This table holds the calculated distance to the site's neighbours and change in volume per atom of 7 point defects in crystals that contain zinc. The calculations were done in GPAW at the MS2 level.

\begin{tabular}{lrrrr}
\hline
crystal & crystal structure & defect & mean distance to neighbours (Å) & change in volume (\%) \\
\hline
ZnS & P6\_3mc & 25\% In & 2.66 & 10.0 \\
Zn4SeS3 & Pm & 25\% In & 2.64 & 8.7 \\
Zn2TeSe & P3m1 & 25\% Al & 2.57 & 3.0 \\
TiZnNiCu & P4mm & 25\% Fe & 2.70 & -0.5 \\
ZnSe & wurtzite & 25\% As & 2.46 & -0.9 \\
ZnCu & CsCl type & 25\% Li & 2.51 & -0.9 \\
Zn7HgTe8 & Pm & 14.3\% B & 2.38 & -4.2 \\
\hline
\end{tabular}

Crystals with a larger distance to the site's neighbours mostly have a larger change in volume per atom as well. TiZnNiCu with 25% Fe and Zn4SeS3 with 25% In go against this tendency. With a distance to the site's neighbours of 2.70 Å, TiZnNiCu with 25% Fe is above Zn4SeS3 with 25% In (2.64 Å), while the change in volume per atom of TiZnNiCu with 25% Fe, -0.5 %, is smaller than that of Zn4SeS3 with 25% In, 8.7 %. ZnS with 25% In has the largest change in volume per atom of all entries (10.0 %), while Zn7HgTe8 with 14.3% B has the smallest (-4.2 %).